Point defects in crystals that contain selenium: change in volume per atom and distance to the site's neighbours

rVV10 calculations in the unnamed code supplied the change in volume per atom and distance to the site's neighbours of the 9 point defects in crystals that contain selenium in the following table.

```
crystal    crystal structure                      defect  change in volume (%)  mean distance to neighbours (Å)
TaSe2                  P-6m2  Nb-doped, cell of 36 atoms                −0.030                           2.6415
Bi3Se4                  R-3m  Sn-doped, cell of 28 atoms                −0.146                           3.0999
SnPbTeSe                 R3m  Ga-doped, cell of 28 atoms                −2.547                           3.1413
ZrSnSe2S2               P3m1   V-doped, cell of 24 atoms                −1.829                           2.5077
Bi4Se3                  R-3m  In-doped, cell of 28 atoms                −0.925                           2.9835
Se                    P3_121                    5.56% Cu                −4.001                           2.4754
Mo2Te2SeS                 Cm                      25% In                 5.332                           2.8222
Bi4Te3Se3                 Cm  Ge-doped, cell of 30 atoms                −1.516                           3.0236
Sb2Te2Se                R-3m  Hg-doped, cell of 35 atoms                −0.717                           3.1058
```

Ordering the crystals by change in volume per atom does not bring the distance to the site's neighbours into any recognisable order.